Density and volume per atom for a set of crystals of space group P-62m that contain boron

This table gathers calculated values of density and volume per atom for 7 crystals of space group P-62m that contain boron. The calculations used SevenNet-l3i5 and were run in SevenNet 0.13.0. The mean atomic mass is not a calculated result but follows directly from the formula.

```
crystal    density (g/cm³)  mean atomic mass (u)  volume per atom (Å³)
Mg6Si2B               2.19                    24                 17.97
Ti6Si2B               4.44                    39                 14.72
Ti12Si4BC             4.52                    39                 14.48
Ni6Si2B               7.53                    47                 10.27
Ga6Si2B               5.46                    54                 16.41
Rh6Sn5B2              9.41                    95                 16.74
Ta6Si2B              13.54                   128                 15.71
```

The volume per atom ranges from 10.27 Å³ for Ni6Si2B to 17.97 Å³ for Mg6Si2B. In this table, the volume per atom and the density show no clear relation. Dividing the mean atomic mass by the volume per atom gives the density. For mass in u and volume in Å³, a factor of 1.6605 converts the result to g/cm³.